Below are 16 films with (10-10) faces. Their mean nearest-neighbour distance and surface energy were calculated with SevenNet-l3i5. The program was SevenNet.

```
crystal,crystal structure,film,mean nearest-neighbour distance (Å),surface energy (J/m²)
Ti2GaC(10-10),P6_3/mmc,13.2 Å,2.257,2.05
NbFe2(10-10),P6_3/mmc,8.1 Å,2.442,1.84
FePd(10-10),R-3m,6.3 Å,2.483,1.38
Ni2Ge3(10-10),P-3m1,7.0 Å,2.357,0.76
Ce2ZrO6(10-10),P-3m1,13.2 Å,2.177,1.09
Cr2C(10-10),P-3m1,9.7 Å,1.949,2.92
CoRu(10-10),P-3m1,4.6 Å,2.365,2.66
Ru(10-10),hcp,14.0 Å,2.660,2.82
HfN(10-10),NiAs type,10.8 Å,2.225,1.92
Zr3Te2S(10-10),R32,9.2 Å,2.734,0.67
Zr2InC(10-10),P6_3/mmc,11.5 Å,2.483,1.47
CoCu(10-10),P-3m1,6.4 Å,2.432,1.92
ScAl2N3(10-10),P-3m1,9.1 Å,1.965,1.00
Ni(10-10),hcp,10.8 Å,2.462,2.11
CoNi(10-10),R-3m,3.5 Å,2.352,2.22
Al6SeC3S2(10-10),P31m,5.2 Å,1.990,1.01
```

In this table the surface energy and the mean nearest-neighbour distance show no clear relation.